The table lists 11 crystals that contain nickel with their maximum atomic spin moment and minimum optical phonon frequency. All values were calculated with PBE in VASP.

| crystal | max. spin moment of an atom (μB) | min. optical phonon at Γ (cm⁻¹) |
|---|---|---|
| MgNiO2 (R-3m) | 1.55 | 220.7 |
| MnCoNiSi (F-43m) | 3.21 | 195.2 |
| CoNiRu2 (P4/mmm) | 1.57 | 162.0 |
| MnNi2Sn (Heusler) | 3.58 | 130.9 |
| NiPt2 (fluorite) | 0.89 | 119.7 |
| Ni2ReSn (Heusler) | 1.10 | 117.7 |
| Co2NiIr (P4/mmm) | 1.54 | 117.2 |
| FeNiPdPt (Pmmm) | 3.16 | 111.4 |
| Ni2Pd (CdI2 type) | 0.74 | 92.0 |
| CoNiSn2 (P4/mmm) | 0.52 | 53.4 |
| CoNiB2 (P4/mmm) | 0.57 | -87.0 |

Of all crystals in the table, MgNiO2 has the highest minimum optical phonon frequency and CoNiB2 the lowest. In general, a larger maximum atomic spin moment goes with a higher minimum optical phonon frequency. MnNi2Sn and MgNiO2 go against this. MnNi2Sn has a larger maximum atomic spin moment (3.58 μB against 1.55 μB), yet its minimum optical phonon frequency is lower (130.9 cm⁻¹ against 220.7 cm⁻¹). FeNiPdPt and NiPt2 also break the trend. FeNiPdPt has the larger maximum atomic spin moment (3.16 μB against 0.89 μB), but its minimum optical phonon frequency is lower (111.4 cm⁻¹ against 119.7 cm⁻¹).

In the table of phonon frequencies, a negative value stands for an imaginary frequency. An imaginary frequency means that the structure is not stable in this form.